### Calculated density and mean nearest-neighbour distance of crystals of space group I-4m2 that contain carbon

The table lists the density and mean nearest-neighbour distance of 6 crystals of space group I-4m2 that contain carbon, calculated with MACE-MPA-0+D3(BJ) in MACE. The column of mean atomic mass follows from the chemical formula and was not calculated.

| crystal | density (g/cm³) | mean nearest-neighbour distance (Å) | mean atomic mass (u) |
|---|---|---|---|
| Pb2CO2 | 9.06 | 2.189 | 91.68 |
| Sn2CO2 | 6.30 | 2.039 | 56.29 |
| Si2SnC3 | 4.87 | 1.942 | 35.15 |
| Si4SnC5 | 4.27 | 1.920 | 29.11 |
| Si6GeC7 | 3.65 | 1.895 | 23.23 |
| Ge2CO2 | 5.05 | 1.863 | 37.85 |

As a tendency, the mean atomic mass is higher in those crystals whose mean nearest-neighbour distance is larger. Si4SnC5 and Ge2CO2 depart from this pattern. The mean nearest-neighbour distance is larger for Si4SnC5 (1.920 Å) than for Ge2CO2 (1.863 Å), yet the mean atomic mass of Si4SnC5, at 29.11 u, is lower than the 37.85 u found for Ge2CO2.